## Mean nearest-neighbour distance, Young's modulus and transverse speed of sound of crystals of two elements

I calculated the mean nearest-neighbour distance, Young's modulus and transverse speed of sound of 10 crystals of two elements with PET-MAD-S 1.6, using UPET 0.3.1, and collected the results in the table below.

```
crystal	structure	mean nearest-neighbour distance (Å)	Young's modulus (GPa)	transverse speed of sound (km/s)
IrW7	Pm-3	2.573	319	2.5
AlRu	P2_13	2.471	215	3.3
La3Pb7	Cmmm	3.356	41	1.2
Nb2F	Fmmm	2.074	172	3.0
In4Cu	Ccce	2.711	37	1.4
InSb	R-3m	3.039	67	1.9
YCd	CsCl type	3.237	81	2.2
Rh7Sn	Fm-3m	2.725	293	3.1
TlI	CsCl type	3.687	23	1.1
GaAs	NiAs type	2.678	40	1.5
```

Most crystals with a higher Young's modulus also come out with a higher transverse speed of sound. Against this tendency, the transverse speed of sound of IrW7 (2.5 km/s) is lower than that of AlRu (3.3 km/s), although IrW7 has a higher Young's modulus (319 GPa against 215 GPa). In this table AlRu reaches the highest transverse speed of sound, 3.3 km/s, while TlI has the lowest transverse speed of sound, 1.1 km/s.